Computed density of states near the Fermi level and work function for films with (001) faces

The following table gives density of states near the Fermi level and work function for 7 films with (001) faces. The values were obtained with rVV10, as implemented in VASP. Before these calculations, all structures had been relaxed with r2SCAN.

```
crystal       crystal structure    film  DOS within 0.2 eV of the Fermi level (states/eV per atom)  work function (eV)
ThB12(001)                Fm-3m  11.3 Å                                                       0.29                5.09
ReTe2(001)                 Pa-3  13.1 Å                                                       0.60                4.72
RhTe2(001)                 Pa-3  12.9 Å                                                       0.50                4.63
TiSi2(001)                 Cmcm   5.3 Å                                                       0.49                4.61
MoO2(001)              P4_2/mnm   4.0 Å                                                       0.30                3.68
ThPd(001)                  Pnma  14.5 Å                                                       1.00                3.39
Ti2NbN3(001)             I4/mmm   6.4 Å                                                       0.41                3.31
```

ThB12(001) shows the largest work function in the table, 5.09 eV, while Ti2NbN3(001) shows the smallest, 3.31 eV. The work function does not follow the density of states near the Fermi level in any clear way here.